Calculated values of density of states near the Fermi level and maximum atomic spin moment are reported here for 11 crystals that contain titanium. They were obtained with FLEUR MaX-R8.1 at the WC level. Prior to these calculations, the geometries were optimised with PBE. The mean atomic mass requires no calculation, being determined by the composition of each crystal.

| crystal | structure | mean atomic mass (u) | DOS within 0.2 eV of the Fermi level (states/eV per atom) | max. spin moment of an atom (μB) |
|---|---|---|---|---|
| TiCr4CN4 | P3m1 | 32 | 0.73 | 0.00 |
| TiTaNi4 | F-43m | 77 | 1.40 | 0.00 |
| TiSi2 | fluorite | 35 | 1.13 | 0.00 |
| TiCoCu2 | Pmmm | 58 | 0.63 | 0.60 |
| TiVO4 | Cmmm | 27 | 0.48 | 0.84 |
| TiCo | CsCl type | 53 | 0.98 | 0.86 |
| TiAl2Rh | I4/mmm | 51 | 0.87 | 0.91 |
| Mg7Ti | Fm-3m | 27 | 0.60 | 1.18 |
| TiAl2Pt | Heusler | 74 | 0.69 | 1.43 |
| Ti4CrN5 | R-3m | 31 | 0.44 | 2.11 |
| HfTiCr2N4 | P2/m | 48 | 0.26 | 2.18 |

The maximum atomic spin moment and the density of states near the Fermi level are inversely correlated in this set: a larger maximum atomic spin moment is mostly accompanied by a lower density of states near the Fermi level. A comparison of TiAl2Rh and TiCoCu2 runs against this tendency. TiAl2Rh has the larger maximum atomic spin moment of the two (0.91 μB against 0.60 μB), while its density of states near the Fermi level (0.87 states/eV per atom) is higher than that of TiCoCu2 (0.63 states/eV per atom). Another such case involves TiAl2Pt and TiVO4. Here TiAl2Pt has the larger maximum atomic spin moment (1.43 μB versus 0.84 μB), whereas its density of states near the Fermi level (0.69 states/eV per atom) is higher than that of TiVO4 (0.48 states/eV per atom). Averaged over the 3 crystals that contain chromium, the maximum atomic spin moment is 1.43 μB. For the other crystals the average is 0.73 μB.